### Surface energy and mean nearest-neighbour distance of films with (100) faces

For 11 films with (100) faces, the surface energy and mean nearest-neighbour distance were calculated with MACE-MPA-0 in MACE, and the results are collected in the table.

| crystal | crystal structure | film | surface energy (J/m²) | mean nearest-neighbour distance (Å) |
|---|---|---|---|---|
| AuSnAs(100) | C2 | 13.3 Å | 0.3 | 2.597 |
| Ti2SiGe(100) | Pmn2_1 | 3.7 Å | 1.5 | 2.561 |
| Ni2CuSn(100) | Ama2 | 8.6 Å | 1.2 | 2.556 |
| LaMnSi(100) | P4/nmm | 4.0 Å | 1.2 | 2.497 |
| Ni2SiGe(100) | P2_1 | 4.6 Å | 0.8 | 2.383 |
| CoCuSi2(100) | Pmn2_1 | 12.0 Å | 1.6 | 2.270 |
| ZnP2(100) | Pna2_1 | 9.2 Å | 0.6 | 2.247 |
| TaNbN2(100) | Imm2 | 7.4 Å | 2.6 | 2.134 |
| B3SbAs2(100) | Imm2 | 6.9 Å | 0.8 | 2.046 |
| SrCu2O3(100) | Pmmn | 8.0 Å | 0.7 | 2.002 |
| B3AsN2(100) | Imm2 | 8.6 Å | 0.0 | 1.643 |

Knowing the mean nearest-neighbour distance of a crystal in this table says little about its surface energy. The highest surface energy in the table belongs to TaNbN2(100) (2.6 J/m²), the lowest to B3AsN2(100) (0.0 J/m²).